**Calculated effective hole mass and effective electron mass of crystals of space group Pnma**

Calculations with r2SCAN in the unnamed code supply the effective hole mass and effective electron mass of the 10 crystals of space group Pnma gathered in the following table.

```
crystal	hole mass (mₑ)	electron mass (mₑ)
Ag2HIO	1.73	0.3
Ba2SnO4	1.41	0.4
SrZnO2	1.66	0.3
BiIO	0.79	0.5
BiBrO	1.12	0.6
CsBaBr3	1.82	0.4
Ag3PO4	2.69	0.4
Al2GeO4F2	2.12	0.5
Ca3GeS	0.86	1.0
TlAgTe	0.57	0.2
```

Between TlAgTe and Ca3GeS lies the full spread in effective electron mass, from 0.2 mₑ to 1.0 mₑ. Judging from this table, the effective electron mass says little about the effective hole mass. The 3 crystals that contain silver have a mean effective electron mass of 0.3 mₑ, the others one of 0.5 mₑ.